For 13 crystals that contain barium, density and band gap were calculated with PBEsol using GPAW and are tabulated below.

```
crystal       structure  density (g/cm³)  band gap (eV)
BaPb3        Cu3Au type              9.9           0.00
BaPd2P2          P4/mmm              6.8           0.00
BaMn2Sb2         I4/mmm              6.6           0.00
Ba3LaBi2           Immm              6.6           0.00
Ba3SrTaNbO9        P3m1              6.6           3.18
Ba2YCu3O7          Pmmm              6.5           0.00
BaCoO2           P3_121              5.9           0.00
BaSrZr2O6           R3m              5.8           3.26
BaCaZr2O6        P4/mmm              5.4           3.21
Ba4Cl5F3             Pm              4.4           5.13
Ba3SrSi8           Cmmm              4.2           0.00
BaCl2              Pnma              4.1           4.86
BaTiSi3O9         P-6c2              3.6           3.28
```

A higher density tends to go with a smaller band gap, with some exceptions. The trend does not hold for Ba3SrTaNbO9 and Ba3SrSi8. Ba3SrTaNbO9 has the higher density, 6.6 g/cm³ against 4.2 g/cm³, but its band gap is larger, 3.18 eV against 0.00 eV. Ba4Cl5F3 and BaTiSi3O9 also depart from the tendency: the density of Ba4Cl5F3 is higher (4.4 g/cm³ against 3.6 g/cm³), but its band gap is larger (5.13 eV against 3.28 eV). The density hardly separates BaCoO2 (5.9 g/cm³) from BaSrZr2O6 (5.8 g/cm³), while the band gap does, at 0.00 eV and 3.26 eV. The density is highest for BaPb3 (9.9 g/cm³) and lowest for BaTiSi3O9 (3.6 g/cm³).